**Mean nearest-neighbour distance and formation energy for a set of crystals of three elements**

This table gives calculated values of mean nearest-neighbour distance and formation energy for 14 crystals of three elements. The calculations were done with SevenNet-l3i5 in SevenNet 0.13.0. The mean atomic mass is included for comparison. It follows from the formula rather than from the calculations.

\begin{tabular}{lrrrr}
\hline
crystal & structure & mean nearest-neighbour distance (Å) & mean atomic mass (u) & formation energy (eV/atom) \\
\hline
NiAuSn4 & P4/mmm & 2.78 & 121.75 & -0.1371 \\
In3Sb2As & Cm & 2.76 & 110.48 & -0.1490 \\
Ta2NbRu3 & P4/mmm & 2.74 & 126.34 & -0.2677 \\
MgHgSe2 & R3m & 2.64 & 95.71 & -0.7029 \\
Cd5Se2S3 & R3m & 2.59 & 81.62 & -0.6355 \\
Al5Co2Cu3 & P4/mmm & 2.54 & 44.34 & -0.3918 \\
Si5Ge6Pb & Cm & 2.45 & 65.28 & 0.0928 \\
SiSn2C & P3m1 & 2.35 & 69.38 & 0.6926 \\
Zr7HfO16 & P1 & 2.13 & 44.71 & -3.3646 \\
ScIn3O6 & Cm & 2.09 & 48.54 & -1.9876 \\
VMoN2 & P-6m2 & 2.08 & 43.73 & -0.6465 \\
Ta2Al3C4 & P6\_3/mmc & 2.06 & 54.54 & -0.3140 \\
Si4PbC5 & I-4 & 1.93 & 37.96 & 0.1570 \\
Cu3Si4O12 & Im-3 & 1.81 & 26.05 & -1.7054 \\
\hline
\end{tabular}

The mean nearest-neighbour distance ranges from 1.81 Å for Cu3Si4O12 up to 2.78 Å for NiAuSn4. The mean atomic mass and the mean nearest-neighbour distance tend to rise together in this table, although not without exception. Compared with Al5Co2Cu3, Ta2Al3C4 has the higher mean atomic mass (54.54 u against 44.34 u), yet its mean nearest-neighbour distance of 2.06 Å is smaller than the 2.54 Å of Al5Co2Cu3.